Using VASP, I obtained the surface energy, mean nearest-neighbour distance and minimum direct gap of 13 films with (010) faces at the PBEsol level. These calculated values are listed in the table.

```
crystal	crystal structure	film	surface energy (J/m²)	mean nearest-neighbour distance (Å)	minimum direct gap (eV)
Cd2SeS(010)	Pmc2_1	7.3 Å	0.3	2.54	1.319
In6Sb2AsP3(010)	Cm	13.0 Å	0.5	2.59	0.644
Ga4InSb4P(010)	Cm	8.6 Å	0.5	2.54	0.671
SrSnO2(010)	P2_1/m	8.9 Å	0.5	2.14	2.138
Ga3Sb2As(010)	Imm2	19.0 Å	0.6	2.52	0.269
Al6Sb3AsP2(010)	Cm	18.6 Å	0.6	2.45	0.838
AlGa2InP4(010)	Cm	3.9 Å	0.6	2.31	2.020
BaSrCuO3(010)	Imm2	8.1 Å	0.8	2.11	0.667
GaIn2P3(010)	Imm2	6.1 Å	0.8	2.44	0.979
Sc2GaN3(010)	Immm	4.5 Å	1.0	2.12	1.375
TiO2(010)	Pbcn	11.0 Å	1.0	1.84	2.651
HfTiO4(010)	P2_12_12	10.1 Å	1.3	1.89	2.871
GaAlN2(010)	Pmc2_1	5.4 Å	1.7	1.83	2.533
```

- Crystals with a larger mean nearest-neighbour distance tend to have a smaller minimum direct gap, although the trend is not strict.
- This does not hold for Cd2SeS(010) and BaSrCuO3(010). Although Cd2SeS(010) has the larger mean nearest-neighbour distance (2.54 Å against 2.11 Å), its minimum direct gap (1.319 eV) is larger than that of BaSrCuO3(010) (0.667 eV).
- Splitting the table, the 4 crystals that contain antimony average 0.606 eV in minimum direct gap, while the others average 1.839 eV.
- The calculated minimum direct gap is smallest for Ga3Sb2As(010), with 0.269 eV, and largest for HfTiO4(010), with 2.871 eV.